**Calculated Young's modulus, Debye temperature and volume per atom of crystals that contain potassium**

This table gives the Young's modulus, Debye temperature and volume per atom of 10 crystals that contain potassium. The values come from PBEsol calculations run in GPAW.

| crystal | Young's modulus (GPa) | elastic Debye temperature (K) | volume per atom (Å³) |
|---|---|---|---|
| CsKSe (half-Heusler) | 13.98 | 121 | 42.754 |
| K7NaS4 (P-43m) | 24.71 | 237 | 31.493 |
| KSnBi (P6_3mc) | 30.73 | 148 | 37.536 |
| KSn2AsBr2 (P-6m2) | 34.06 | 177 | 29.964 |
| K2GaInSe4 (I-42m) | 36.68 | 199 | 26.572 |
| KMgSb (P4/nmm) | 38.47 | 228 | 31.025 |
| KMnF3 (cubic perovskite) | 73.64 | 389 | 14.803 |
| KTaSe3 (cubic perovskite) | 89.52 | 273 | 25.741 |
| CsKBi2O6 (Fm-3m) | 172.71 | 410 | 15.496 |
| KNaTaNbO6 (Pmmm) | 289.11 | 638 | 12.463 |

Among these crystals, the volume per atom is largest for CsKSe (42.754 Å³). It is smallest for KNaTaNbO6 (12.463 Å³). The Young's modulus mostly falls as the volume per atom rises. Crystals with a larger volume per atom usually show a lower Young's modulus. Against the trend, the Young's modulus of KSnBi is higher than that of K7NaS4, at 30.73 GPa against 24.71 GPa. This holds although the volume per atom of KSnBi is larger, at 37.536 Å³ against 31.493 Å³.